### Maximum shift of a host atom and density of states near the Fermi level of point defects in crystals that contain tungsten

Below are 14 point defects in crystals that contain tungsten. Their maximum shift of a host atom and density of states near the Fermi level were calculated with PBE. The program was the unnamed code.

```
crystal    crystal structure                                      defect  max. shift of a host atom (Å)  DOS within 0.4 eV of the Fermi level (states/eV per atom)
Ti3WSi3Ge                 Pm          Ge-on-W antisite, cell of 32 atoms                          0.298                                                      0.575
Hf2W2C3                 R-3m          C-on-Hf antisite, cell of 28 atoms                          0.224                                                      0.366
W5Mo2C7                   Cm   W vacancy (site 4 of 5), cell of 41 atoms                          0.147                                                      0.232
TaW2Mo2N5              P-6m2                Ta vacancy, cell of 39 atoms                          0.119                                                      0.483
W6MoN7                    Cm   N vacancy (site 5 of 7), cell of 41 atoms                          0.111                                                      0.456
TiW2                    Cmmm   W vacancy (site 3 of 3), cell of 35 atoms                          0.102                                                      0.977
TaW3Si7Ge                 Cm  Si vacancy (site 6 of 7), cell of 35 atoms                          0.094                                                      0.314
Nb2CrWN2                P4mm  Nb vacancy (site 2 of 2), cell of 23 atoms                          0.083                                                      0.456
W2MoN3                   R32                 W vacancy, cell of 23 atoms                          0.074                                                      0.451
WP                      Pnma            H interstitial, cell of 33 atoms                          0.057                                                      0.473
WMoSi3Ge                Amm2          W-on-Ge antisite, cell of 36 atoms                          0.044                                                      0.266
WB                  I4_1/amd                 B vacancy, cell of 31 atoms                          0.036                                                      0.335
TaW2                    Fmmm          Ta-on-W antisite, cell of 36 atoms                          0.023                                                      0.527
HfWCN                   P3m1           C-on-N antisite, cell of 36 atoms                          0.011                                                      0.405
```

The Ge-on-W antisite in Ti3WSi3Ge has the largest maximum shift of a host atom, with 0.298 Å. The C-on-N antisite in HfWCN has the smallest, with 0.011 Å. In this table the density of states near the Fermi level and the maximum shift of a host atom show no clear relation.